**Calculated density and Debye temperature of crystals that contain calcium**

The table lists density and Debye temperature for 9 crystals that contain calcium, calculated with PET-MAD-S 1.6 in UPET 0.3.1. The mean atomic mass is not a calculated result. It follows from the chemical formula.

```
crystal   structure  density (g/cm³)  mean atomic mass (u)  elastic Debye temperature (K)
CaPb2          Pnma            8.156                   151                            112
CaAu2Sn2       C2/m            9.103                   134                            156
CaZn2BiP       Pmmm            5.840                    82                            255
Ca2AuP      Heusler            5.676                    77                            272
Ca2TeSe      P4/mmm            4.042                    72                            293
SrCaAsBr     P4/mmm            3.988                    71                            295
CaPb3F8       Pm-3m            6.863                    68                            268
CaCuAs       P4/nmm            5.092                    60                            337
Ca6AsPN2     Pmn2_1            2.952                    37                            452
```

The highest Debye temperature in the table belongs to Ca6AsPN2 (452 K), the lowest to CaPb2 (112 K). The data show a tendency for Debye temperature to decrease as density increases: entries with a higher density mostly have a lower Debye temperature. The tendency does not hold for CaAu2Sn2 compared with CaPb2. With density values of 9.103 g/cm³ and 8.156 g/cm³, their Debye temperatures are 156 K and 112 K, so the Debye temperature of CaAu2Sn2 is higher. Mean Debye temperature: 361 K for the 3 crystals that contain arsenic, 226 K for the remaining ones.